## Crystals that contain sulfur: formation energy and band gap

For 14 crystals that contain sulfur, the formation energy and band gap were calculated with r2SCAN using GPAW, and the results are given below. The mean atomic mass is not a calculated result but follows directly from the chemical formula.

```
crystal,structure,mean atomic mass (u),formation energy (eV/atom),band gap (eV)
WS3,P6/mmm,70.00,-0.128,0.0
Ge5Se4S,Immm,71.11,-0.145,0.0
Cu3SbS4,P1,55.08,-0.261,0.0
Ga2TeS,R-3m,74.78,-0.297,0.0
CsIrS2,R-3m,97.31,-0.502,0.0
Cd3Pb9Te6Se4S2,C2/m,139.48,-0.555,0.8
InS,I4/mcm,73.44,-0.594,0.4
CdBiS2I,C2/m,102.48,-0.649,1.9
K2AgSbS4,Fddd,54.51,-0.761,1.9
HfZnCu2S4,I-4,62.40,-0.969,1.5
RbLiS,P4/nmm,41.49,-1.403,3.4
Sr2PdS3,Immm,62.97,-1.712,0.0
Ba2S3,I4_1md,74.17,-1.926,1.9
NaYS2,R-3m,44.00,-2.183,2.7
```

The highest formation energy in the table is found for WS3 (-0.128 eV/atom), the lowest for NaYS2 (-2.183 eV/atom). In general, a larger band gap goes with a lower formation energy in this table, although the relation does not hold for every pair. One deviation is found for Cd3Pb9Te6Se4S2 and Sr2PdS3. The band gap is 0.8 eV for Cd3Pb9Te6Se4S2 and 0.0 eV for Sr2PdS3, while the formation energy is -0.555 eV/atom and -1.712 eV/atom, so the formation energy of Cd3Pb9Te6Se4S2 is higher despite its larger band gap.